Using the unnamed code at the PBE level, we calculated the Fermi velocity, Debye temperature, shear modulus and elastic constant C13 of 12 crystals that contain tungsten. The values are listed below.

\begin{tabular}{lrrrrr}
\hline
crystal & structure & mean Fermi velocity (×10⁵ m/s) & elastic Debye temperature (K) & shear modulus (GPa) & C13 (GPa) \\
\hline
TiWC2 & P4/mmm & 6.95 & 696.9 & 218.8 & 113.7 \\
HfWC2 & P4/mmm & 7.58 & 550.4 & 198.9 & 113.1 \\
AlCo2W & P4/mmm & 3.87 & 506.1 & 138.6 & 155.3 \\
WN & WC type & 7.03 & 492.8 & 165.3 & 259.4 \\
TiWSi2 & P-6m2 & 4.37 & 431.1 & 81.6 & 147.8 \\
WMoN2 & P3m1 & 3.52 & 386.9 & 74.3 & 231.7 \\
HfWSi2 & P-6m2 & 4.30 & 349.3 & 75.5 & 156.7 \\
W2SiC & P4/mmm & 5.08 & 346.1 & 76.4 & 120.3 \\
HfAlWC & R3m & 3.93 & 340.7 & 70.6 & 105.4 \\
TaW3 & R-3m & 7.49 & 338.4 & 123.5 & 201.2 \\
WN & wurtzite & 3.87 & 335.1 & 71.4 & 239.3 \\
Ru2W & P-3m1 & 3.67 & 326.0 & 81.9 & 149.5 \\
\hline
\end{tabular}

If the crystals are compared in pairs, the one with the higher shear modulus usually also has the higher Debye temperature. TaW3 and WMoN2 go against this tendency. The shear modulus is higher for TaW3 (123.5 GPa) than for WMoN2 (74.3 GPa), whereas the Debye temperature of TaW3, 338.4 K, is lower than that of WMoN2, 386.9 K.